Below are 6 crystals that contain tellurium with their minimum direct gap, Poisson's ratio and Grüneisen parameter, each calculated with PBEsol using Quantum ESPRESSO 7.5.

\begin{tabular}{lrrrr}
\hline
crystal & structure & minimum direct gap (eV) & Poisson's ratio & Grüneisen parameter at 300 K \\
\hline
CaTe & rock salt & 2.5 & 0.24 & 1.478 \\
BaTe & rock salt & 1.8 & 0.27 & 1.466 \\
Zn2TeSe & P-4m2 & 0.9 & 0.30 & 0.850 \\
Rb2Te & antifluorite & 2.1 & 0.31 & 1.310 \\
BeCdTeSe & Pmm2 & 1.0 & 0.31 & 0.822 \\
TlAgTe & Pnma & 0.6 & 0.38 & 2.029 \\
\hline
\end{tabular}

In this table, CaTe has the largest minimum direct gap, at 2.5 eV, and TlAgTe the smallest, at 0.6 eV. As a rule, the Poisson's ratio is lower where the minimum direct gap is larger, with some exceptions. Compare Rb2Te and Zn2TeSe. The minimum direct gap is larger for Rb2Te (2.1 eV against 0.9 eV), but the Poisson's ratio of Rb2Te is higher (0.31 against 0.30), contrary to the trend.